# Defect formation energy, maximum shift of a host atom and maximum gap near the Fermi level computed for point defects in crystals that contain nitrogen

This table holds defect formation energy, maximum shift of a host atom and maximum gap near the Fermi level for 11 point defects in crystals that contain nitrogen, each obtained from PBE calculations run in the unnamed code.

```json
[
  {"crystal": "AlGaIn2N4", "crystal structure": "I-4", "defect": "O interstitial, cell of 33 atoms", "defect formation energy (eV)": 0.931, "max. shift of a host atom (Å)": 0.635, "max. gap near the Fermi level (eV)": 0.7},
  {"crystal": "Li3N", "crystal structure": "P6/mmm", "defect": "H interstitial, +1% biaxial strain in the (0001) plane, cell of 33 atoms", "defect formation energy (eV)": 0.373, "max. shift of a host atom (Å)": 0.625, "max. gap near the Fermi level (eV)": 0.8},
  {"crystal": "YAlGa4N6", "crystal structure": "Cm", "defect": "Al interstitial, cell of 37 atoms", "defect formation energy (eV)": 6.088, "max. shift of a host atom (Å)": 0.431, "max. gap near the Fermi level (eV)": 1.1},
  {"crystal": "ZnAl6SiN8", "crystal structure": "Pm", "defect": "Zn-on-N antisite (site 5 of 6), cell of 32 atoms", "defect formation energy (eV)": 9.442, "max. shift of a host atom (Å)": 0.405, "max. gap near the Fermi level (eV)": 1.4},
  {"crystal": "Hf5GeN8", "crystal structure": "I-4", "defect": "N vacancy (next to 1 Ge and 2 Hf), cell of 27 atoms", "defect formation energy (eV)": 2.695, "max. shift of a host atom (Å)": 0.225, "max. gap near the Fermi level (eV)": 0.9},
  {"crystal": "AlGaInN3", "crystal structure": "Cm", "defect": "N vacancy (next to 1 Ga and 3 In), cell of 35 atoms", "defect formation energy (eV)": 1.391, "max. shift of a host atom (Å)": 0.208, "max. gap near the Fermi level (eV)": 1.4},
  {"crystal": "LaSc3N4", "crystal structure": "Cmmm", "defect": "La vacancy, cell of 31 atoms", "defect formation energy (eV)": 6.192, "max. shift of a host atom (Å)": 0.160, "max. gap near the Fermi level (eV)": 0.6},
  {"crystal": "ScAl3Ga2N6", "crystal structure": "C2/m", "defect": "Ga vacancy, cell of 35 atoms", "defect formation energy (eV)": 4.418, "max. shift of a host atom (Å)": 0.120, "max. gap near the Fermi level (eV)": 3.0},
  {"crystal": "Sc3AlN4", "crystal structure": "C2/m", "defect": "N vacancy (next to 2 Al and 4 Sc), cell of 31 atoms", "defect formation energy (eV)": 3.092, "max. shift of a host atom (Å)": 0.120, "max. gap near the Fermi level (eV)": 0.4},
  {"crystal": "Sc4Al3InN8", "crystal structure": "C2/m", "defect": "N vacancy (next to 4 Al and 2 Sc), cell of 47 atoms", "defect formation energy (eV)": 3.337, "max. shift of a host atom (Å)": 0.102, "max. gap near the Fermi level (eV)": 0.6},
  {"crystal": "Sc2InN3", "crystal structure": "Immm", "defect": "Sc-on-In antisite, cell of 30 atoms", "defect formation energy (eV)": -4.677, "max. shift of a host atom (Å)": 0.084, "max. gap near the Fermi level (eV)": 1.1}
]
```

The Zn-on-N antisite in ZnAl6SiN8 has the highest defect formation energy in the table, 9.442 eV, and the Sc-on-In antisite in Sc2InN3 the lowest, −4.677 eV. Knowing the maximum gap near the Fermi level of an entry says little about its defect formation energy in this table. Averaged over the 4 crystals that contain indium, the defect formation energy is 0.246 eV. The remaining entries average 4.614 eV.

The defects carry no charge. Each energy assumes atoms are exchanged with the pure elements.